## Calculated mean nearest-neighbour distance and band gap of crystals of space group I4/mmm that contain oxygen

The mean nearest-neighbour distance and band gap of 8 crystals of space group I4/mmm that contain oxygen were computed with PBE. The unnamed code was used for all runs, and the table shows the results.

| crystal | mean nearest-neighbour distance (Å) | band gap (eV) |
|---|---|---|
| CaO2 | 1.823 | 2.8 |
| SrLi2Nb2O7 | 2.046 | 1.6 |
| LiCuO | 1.895 | 1.5 |
| LiAgO | 1.999 | 1.1 |
| LiAuO | 2.022 | 1.0 |
| Ca3Cu2Cl2O4 | 2.256 | 0.0 |
| Nd2ZnO4 | 2.095 | 0.0 |
| Tl2CuPb2O6 | 2.117 | 0.0 |

In general, a larger band gap goes with a smaller mean nearest-neighbour distance. Compare SrLi2Nb2O7 with LiAgO. The band gap is 1.6 eV for SrLi2Nb2O7 and 1.1 eV for LiAgO. The mean nearest-neighbour distance is 2.046 Å for SrLi2Nb2O7 and 1.999 Å for LiAgO, so it is larger for the crystal with the larger band gap. Only one element differs along LiCuO 1.5 eV, LiAgO 1.1 eV, LiAuO 1.0 eV, each time one row further down the group. Each step lowers the band gap.